### Calculated maximum atomic spin moment and maximum gap near the Fermi level of point defects in crystals that contain gallium

The following table gives calculated values of the maximum atomic spin moment and maximum gap near the Fermi level for 10 point defects in crystals that contain gallium. All calculations were carried out with PBEsol in Quantum ESPRESSO 7.5.

| crystal | crystal structure | defect | max. spin moment of an atom (μB) | max. gap near the Fermi level (eV) |
|---|---|---|---|---|
| AlGaO3 | R32 | 12.5% Zn | 0.118 | 3.63 |
| GaF3 | R-3c | 16.7% S | 0.547 | 1.09 |
| Al2GaInO6 | Cm | Al vacancy (4-fold site), cell of 29 atoms | 0.464 | 2.10 |
| AlGa2N3 | Imm2 | Ga vacancy, cell of 29 atoms | 0.449 | 1.82 |
| GaAl3N4 | C222 | Ga vacancy, −2.4% biaxial strain in the (110) plane, cell of 31 atoms | 0.468 | 1.93 |
| Ga3InO6 | Cm | 16.7% N | 0.590 | 0.69 |
| AlGa2InO6 | Cm | Ga vacancy (4-fold site), cell of 29 atoms | 0.579 | 1.99 |
| Ga3AlN4 | Pm | Mn-doped, cell of 32 atoms | 3.012 | 0.86 |
| NaGaSi2O6 | C2/c | Cd-doped, cell of 40 atoms | 0.128 | 4.02 |
| Sc2GaN3 | P3m1 | Sc vacancy (site 2 of 4), cell of 35 atoms | 0.495 | 1.52 |

- Crystals with a larger maximum atomic spin moment tended to have a smaller maximum gap near the Fermi level.
- This did not hold for the Ga vacancy in AlGa2InO6 and the Ga vacancy in AlGa2N3. The maximum atomic spin moment of the Ga vacancy in AlGa2InO6 was larger (0.579 μB against 0.449 μB), while its maximum gap near the Fermi level was larger (1.99 eV against 1.82 eV).
- The largest maximum atomic spin moment in the table was that of Mn-doped Ga3AlN4, 3.012 μB, and the smallest was that of AlGaO3 with 12.5% Zn, 0.118 μB.